**Crystals that contain indium: mean nearest-neighbour distance and formation energy**

For 8 crystals that contain indium, the table lists mean nearest-neighbour distance and formation energy as calculated at the PET-OMAD-S level in UPET 0.3.1. Note on the table: the mean atomic mass is taken from the formula and is not a calculated quantity.

| crystal | structure | mean nearest-neighbour distance (Å) | formation energy (eV/atom) | mean atomic mass (u) |
|---|---|---|---|---|
| Al2GaInN4 | I-4 | 1.936 | -0.87 | 36.8 |
| Al4GaIn2P7 | Imm2 | 2.387 | -0.43 | 44.6 |
| AlIn | Cmmm | 3.033 | 0.20 | 70.9 |
| SrAl2InSb | P3m1 | 2.821 | -0.20 | 75.6 |
| AlIn3As4 | Cm | 2.545 | -0.25 | 83.9 |
| Ga2InSbAs2 | I-4m2 | 2.540 | -0.19 | 87.6 |
| Nb6InSn | Pm-3 | 2.698 | -0.11 | 98.9 |
| In2Ge | antifluorite | 2.935 | 0.11 | 100.8 |

Where the mean nearest-neighbour distance is larger, the formation energy tends to be higher too. SrAl2InSb and Ga2InSbAs2 go against this: SrAl2InSb has the larger mean nearest-neighbour distance of the two (2.821 Å against 2.540 Å), yet its formation energy is lower (-0.20 eV/atom against -0.19 eV/atom). AlIn has the highest formation energy in the table, at 0.20 eV/atom, and Al2GaInN4 the lowest, at -0.87 eV/atom. Averaged over the 3 crystals that contain gallium, the formation energy is -0.50 eV/atom. For the rest it is -0.05 eV/atom.

The calculations do not establish that each of these crystals can be made, and some of them are purely hypothetical.